For 20 films that contain mercury, the surface energy and ionisation energy were calculated with r2SCAN using VASP 6.6.1, and the values are given below.

```
crystal             crystal structure    film  surface energy (J/m²)  ionisation energy (eV)
Cu2HgI4(101)                    I-42m   5.4 Å                  0.109                     5.5
ZnHg2TeS2(100)                   Imm2   4.3 Å                  0.180                     5.7
CdHg4S5(100)                     Imm2   6.2 Å                  0.317                     5.8
BeCdHgSe3(11-20)                 P3m1   6.1 Å                  0.220                     5.9
ZnCd2Hg3Te3S3(010)                 Cm  19.5 Å                  0.208                     5.4
ZnHgSeS(11-20)                   P3m1   6.1 Å                  0.287                     6.1
Cd2Hg2Te3Se(11-20)                R3m  11.6 Å                  0.206                     5.4
Mg4HgTe5(100)                     I-4   5.1 Å                  0.493                     5.8
MgHgTe2(11-20)                    R3m   9.2 Å                  0.258                     5.6
HgCdTe2(11-20)                   P3m1  11.5 Å                  0.176                     5.4
KHgSe(001)                       C2/m   7.2 Å                  0.169                     3.5
CdHgTeS(11-20)                    R3m   6.7 Å                  0.239                     5.5
ZnCdHgTe3(010)                   Imm2   4.5 Å                  0.198                     5.4
HgTe(10-10)                  wurtzite  15.9 Å                  0.122                     5.1
ZnBeHgTe3(010)                     Cm   4.3 Å                  0.207                     5.6
MgHg2S3(11-20)                   P3m1   4.1 Å                  0.305                     6.1
Cd2HgTeS2(11-20)                 P3m1   4.3 Å                  0.225                     5.8
Zn2Cd2HgS5(11-20)                 R3m   6.0 Å                  0.395                     6.2
Cd5HgS6(010)                       Cm   6.3 Å                  0.479                     6.0
CdHgSeS(11-20)                    R3m   4.2 Å                  0.240                     5.9
```

For Mg4HgTe5(100) a surface energy of 0.493 J/m² was obtained, the highest in the set, and for Cu2HgI4(101) one of 0.109 J/m², the lowest. A tendency is seen for the surface energy to rise with the ionisation energy: a higher ionisation energy mostly goes with a higher surface energy.

An exception is found in ZnHgSeS(11-20) and Mg4HgTe5(100): the ionisation energy of ZnHgSeS(11-20) is higher (6.1 eV against 5.8 eV), yet its surface energy is lower (0.287 J/m² against 0.493 J/m²). The ionisation energy of Cd5HgS6(010), 6.0 eV, is close to that of CdHgSeS(11-20), 5.9 eV. The surface energy, however, is 0.479 J/m² for Cd5HgS6(010) and 0.240 J/m² for CdHgSeS(11-20). For the 3 entries that contain magnesium, the mean surface energy comes to 0.352 J/m². The other entries give a mean of 0.234 J/m².